# Bulk modulus and band gap for a set of crystals that contain oxygen

The following table gives calculated values for 14 crystals that contain oxygen: the bulk modulus and band gap, obtained with RPBE in SIESTA.

| crystal | structure | bulk modulus (GPa) | band gap (eV) |
|---|---|---|---|
| ZrO2 | P4_2/mnm | 187.49 | 3.42 |
| Cs2TaNbO6 | P4/mmm | 151.02 | 1.26 |
| Al2O3 | R-3c | 221.94 | 5.71 |
| Ba2NbAlO6 | Fm-3m | 146.76 | 2.88 |
| Ca2CrWO8 | I-4m2 | 66.34 | 2.81 |
| In2O3 | R-3c | 132.44 | 0.69 |
| ScInO3 | R32 | 147.18 | 2.60 |
| SiO2 | rutile | 259.90 | 4.67 |
| SrZrO3 | cubic perovskite | 142.51 | 3.21 |
| LaSc3O6 | R3 | 136.26 | 4.19 |
| Ba2SnPbO6 | Fm-3m | 93.97 | 0.00 |
| GaInCu2O4 | P-3m1 | 111.22 | 0.21 |
| TiCdSO2 | P4/mmm | 108.53 | 0.00 |
| ScGaCu2O4 | P-3m1 | 124.87 | 0.78 |

There is a general trend in the table. When the band gap is larger, the bulk modulus is in most cases higher as well. The trend does not hold for Ca2CrWO8 and In2O3. Although Ca2CrWO8 has the larger band gap, 2.81 eV compared with 0.69 eV, its bulk modulus of 66.34 GPa is lower than that of In2O3, 132.44 GPa. No crystal in the table has a bulk modulus above that of SiO2, which is 259.90 GPa, and none has one below that of Ca2CrWO8, which is 66.34 GPa. With RPBE, calculated band gaps tend to come out smaller than measured values.